For 21 crystals that contain titanium we have calculated the density and mean nearest-neighbour distance with MACE-MPA-0, and the runs were done in MACE 0.3.16. The results are tabulated below. No calculation was needed for the mean atomic mass, which is fixed by the formula.

```
crystal,structure,density (g/cm³),mean nearest-neighbour distance (Å),mean atomic mass (u)
Ti2GeO6,C222,2.543,1.78,29.4
NaTiS2,R-3m,3.055,2.58,33.7
NaLaTi2O6,Imm2,4.966,2.03,35.4
HfTi2SiO8,Pm,5.686,1.90,35.9
Zr2TiNbO8,C2/m,5.018,2.04,37.6
Ba2TiSi2O8,P4bm,4.241,1.81,39.0
La2Ti3ZnO10,I-4m2,5.316,1.99,40.4
ZrTi2NbSi8,Pmm2,4.629,2.53,42.0
SrCaTiPbO6,I-4,5.963,2.11,47.9
Ti2NbSi4Ge2,C222,5.570,2.56,49.6
Sr2TiTaO6,P4/mmm,6.418,2.15,50.0
TiVSi2Ge2,F222,5.800,2.56,50.0
La3Ti2N3O4,Immm,6.367,2.16,51.5
Ti5Ga4,P6_3/mcm,5.951,2.64,57.6
PbTiO3,Amm2,7.677,1.99,60.6
Ti2Mo2SiGe,P4mm,6.833,2.59,64.7
HfTi2IrSi4,Pm,8.031,2.49,72.3
TiTaVWC2,Pm,10.703,2.10,81.3
Zr2HfTiSe8,I-42m,5.988,2.60,86.7
TiTaGe2,Pmm2,9.480,2.70,93.5
TiTa5N3,Cm,13.757,2.14,110.5
```

Taken across the table, the crystals with the higher mean atomic mass mostly show the higher density too. It does not hold for ZrTi2NbSi8 against HfTi2SiO8: mean atomic mass 42.0 u against 35.9 u, but density 4.629 g/cm³ against 5.686 g/cm³, so the density of ZrTi2NbSi8 is lower. Volume per atom explains it: 15.081 Å³ for ZrTi2NbSi8 and 10.472 Å³ for HfTi2SiO8. That difference outweighs the heavier atoms of ZrTi2NbSi8, so ZrTi2NbSi8 ends up the less dense of the two. The density is highest for TiTa5N3 (13.757 g/cm³) and lowest for Ti2GeO6 (2.543 g/cm³). Taking only the 4 crystals that contain tantalum gives a mean density of 10.089 g/cm³. The rest of the table gives 5.508 g/cm³.